# Computed band gap and ionisation energy of films that contain gallium

The table below lists band gap and ionisation energy for 15 films that contain gallium, all calculated with MS2 in GPAW 26.7.0. For the structures, we relied on a prior relaxation with PBE.

```json
[
  {"crystal": "Al2GaP3(11-20)", "crystal structure": "P3m1", "film": "3.9 Å", "band gap (eV)": 2.52, "ionisation energy (eV)": 6.203},
  {"crystal": "NaGaSe2(101)", "crystal structure": "I4/mcm", "film": "9.9 Å", "band gap (eV)": 2.34, "ionisation energy (eV)": 5.600},
  {"crystal": "AlGaInP3(010)", "crystal structure": "Cm", "film": "4.0 Å", "band gap (eV)": 2.30, "ionisation energy (eV)": 5.935},
  {"crystal": "Al2GaAs2P(010)", "crystal structure": "Cm", "film": "4.0 Å", "band gap (eV)": 2.24, "ionisation energy (eV)": 5.891},
  {"crystal": "GaAlAs2(11-20)", "crystal structure": "R3m", "film": "4.1 Å", "band gap (eV)": 1.99, "ionisation energy (eV)": 5.668},
  {"crystal": "GaInAs2(11-20)", "crystal structure": "R3m", "film": "4.2 Å", "band gap (eV)": 1.72, "ionisation energy (eV)": 5.346},
  {"crystal": "GaN(10-10)", "crystal structure": "wurtzite", "film": "11.2 Å", "band gap (eV)": 1.58, "ionisation energy (eV)": 5.776},
  {"crystal": "AlGa2P3(010)", "crystal structure": "Imm2", "film": "11.7 Å", "band gap (eV)": 1.45, "ionisation energy (eV)": 5.803},
  {"crystal": "Ga4As3P(010)", "crystal structure": "Cm", "film": "8.0 Å", "band gap (eV)": 1.28, "ionisation energy (eV)": 5.281},
  {"crystal": "AlGaPN(11-20)", "crystal structure": "R3m", "film": "7.1 Å", "band gap (eV)": 1.27, "ionisation energy (eV)": 5.650},
  {"crystal": "GaP(110)", "crystal structure": "zinc blende", "film": "9.7 Å", "band gap (eV)": 1.26, "ionisation energy (eV)": 5.600},
  {"crystal": "GaAuTeS(11-20)", "crystal structure": "R3m", "film": "8.5 Å", "band gap (eV)": 1.26, "ionisation energy (eV)": 5.411},
  {"crystal": "GaInSbAs(11-20)", "crystal structure": "P3m1", "film": "6.6 Å", "band gap (eV)": 0.80, "ionisation energy (eV)": 5.176},
  {"crystal": "AlGa3As2P2(010)", "crystal structure": "Cm", "film": "6.0 Å", "band gap (eV)": 0.58, "ionisation energy (eV)": 5.504},
  {"crystal": "Ga3SbAsP(11-20)", "crystal structure": "P3m1", "film": "6.2 Å", "band gap (eV)": 0.44, "ionisation energy (eV)": 5.187}
]
```

For the ionisation energy, the extremes are Al2GaP3(11-20) (6.203 eV) and GaInSbAs(11-20) (5.176 eV). The band gap and the ionisation energy tend to go up together: where the band gap is larger, the ionisation energy is mostly higher as well.

The tendency does not hold for NaGaSe2(101) compared with AlGa2P3(010). Although the band gap of NaGaSe2(101) is larger, at 2.34 eV against 1.45 eV, its ionisation energy of 5.600 eV is lower than the 5.803 eV of AlGa2P3(010). The same thing happens with GaInAs2(11-20) and AlGaPN(11-20). Here GaInAs2(11-20) has the larger band gap, 1.72 eV against 1.27 eV, yet its ionisation energy is lower: 5.346 eV for GaInAs2(11-20) and 5.650 eV for AlGaPN(11-20). Taking the 7 crystals that contain aluminium on their own gives a mean ionisation energy of 5.808 eV, against 5.422 eV for the others.